Consider the following 8 point defects in crystals that contain gallium. Their change in volume per atom, distance to the site's neighbours and substitution energy were calculated using MACE at the MACE-MPA-0 level, and the results are given in the table.

```
crystal,crystal structure,defect,change in volume (%),mean distance to neighbours (Å),substitution energy (eV)
GaAlP2,P-4m2,"N-doped, cell of 32 atoms",-3.594,2.0490,0.16
Al5GaAs2N4,P3m1,"Si-doped, cell of 48 atoms",3.311,2.3044,5.34
Al3GaO6,R3,"Sn-doped, cell of 40 atoms",2.204,2.0890,2.26
Ga2CuAsSe2,I-4m2,"Cl-doped, cell of 30 atoms",1.075,2.8132,0.00
GaInAsP,P3m1,"Si-doped, cell of 36 atoms",-0.676,2.4441,0.85
GaAlN2,P3m1,"In-doped, cell of 32 atoms",2.133,2.1057,1.67
AlGaAsN,P3m1,"C-doped, cell of 36 atoms",-0.159,2.0093,2.15
AlGaInN3,P3m1,"Ge-doped, cell of 24 atoms",1.340,1.9585,2.57
```

- As a general tendency, where the change in volume per atom is larger, the substitution energy is higher too.
- This does not hold for every pair. Although the change in volume per atom of Cl-doped Ga2CuAsSe2 (1.075 %) is larger than that of Si-doped GaInAsP (-0.676 %), the substitution energy of Cl-doped Ga2CuAsSe2 is lower: 0.00 eV against 0.85 eV.
- The substitution energy is highest for Si-doped Al5GaAs2N4 (5.34 eV) and lowest for Cl-doped Ga2CuAsSe2 (0.00 eV).
- Splitting the table, the mean substitution energy is 2.93 eV for the 4 crystals that contain nitrogen and 0.82 eV for the remaining ones.